**Minimum direct gap and volume per atom of crystals that contain lead**

The table lists 15 crystals that contain lead together with their minimum direct gap and volume per atom, as calculated with PBE in VASP 6.6.1. The mean atomic mass is given by the formula of each crystal and is not an output of the calculations.

| crystal | structure | minimum direct gap (eV) | mean atomic mass (u) | volume per atom (Å³) |
|---|---|---|---|---|
| PbCO3 | R3m | 3.39 | 53.44 | 13.945 |
| SrHfTiPbO6 | F-43m | 2.53 | 61.72 | 13.267 |
| Ti2SnPb3O9 | P4mm | 2.38 | 65.34 | 14.474 |
| MgPbTeSe | P3m1 | 1.85 | 109.52 | 37.598 |
| ZrPb2O6 | C222 | 1.51 | 66.85 | 26.565 |
| Ti3SnPb2O9 | P4/mmm | 1.38 | 54.71 | 12.434 |
| Sr2HfPbO6 | Amm2 | 1.11 | 65.69 | 15.012 |
| Na6PbO5 | I4mm | 1.08 | 35.43 | 14.375 |
| ZnHgPb6S8 | P2/m | 1.04 | 110.35 | 26.806 |
| Ba4Sn5PbO15 | P4/mmm | 1.04 | 63.60 | 14.566 |
| CdPb2As2 | Cmc2_1 | 0.53 | 135.33 | 28.714 |
| HgPbSe2 | P3m1 | 0.51 | 141.43 | 35.491 |
| ZnPdPb2O6 | R3 | 0.40 | 68.22 | 13.323 |
| GePbSb2TeSe4 | Cm | 0.35 | 107.43 | 30.491 |
| RbPb2PBr2 | P-6m2 | 0.28 | 115.11 | 33.502 |

As a rough rule here, the higher the mean atomic mass, the larger the volume per atom. The trend does not hold for ZnPdPb2O6 compared with Ba4Sn5PbO15. With 68.22 u against 63.60 u, ZnPdPb2O6 has the higher mean atomic mass, but its volume per atom of 13.323 Å³ is smaller than that of Ba4Sn5PbO15, which is 14.566 Å³. Splitting the table, we find a mean volume per atom of 15.329 Å³ for the 9 crystals that contain oxygen and 32.100 Å³ for the others. The mean atomic mass barely separates ZrPb2O6 from Sr2HfPbO6, at 66.85 u and 65.69 u, while the volume per atom does, at 26.565 Å³ and 15.012 Å³. At the top end of the volume per atom column is MgPbTeSe (37.598 Å³), and at the bottom end is Ti3SnPb2O9 (12.434 Å³).

Keep in mind that these results say nothing about whether every crystal here can actually be made. Some exist only on paper.